Mean nearest-neighbour distance and degree of spin polarisation near the Fermi level across a set of crystals of the Cu3Au type

The table covers 6 crystals of the Cu3Au type. For each one it lists the mean nearest-neighbour distance and degree of spin polarisation near the Fermi level, as calculated in the unnamed plane-wave code with r2SCAN.

| crystal | mean nearest-neighbour distance (Å) | degree of spin polarisation (%) |
|---|---|---|
| VAu3 | 2.8920 | 44 |
| GdIr3 | 2.8640 | 12 |
| Al3Mo | 2.7740 | 9 |
| NiPt3 | 2.7240 | 48 |
| Co3Pt | 2.5833 | 74 |
| MnCo3 | 2.5511 | 59 |

If we sort the table by mean nearest-neighbour distance, VAu3 comes out on top with 2.8920 Å and MnCo3 at the bottom with 2.5511 Å. In most cases, going to a crystal with a higher degree of spin polarisation near the Fermi level brings a smaller mean nearest-neighbour distance. VAu3 and Al3Mo run against this: VAu3 has the higher degree of spin polarisation near the Fermi level (44 % against 9 %), yet its mean nearest-neighbour distance is larger (2.8920 Å against 2.7740 Å).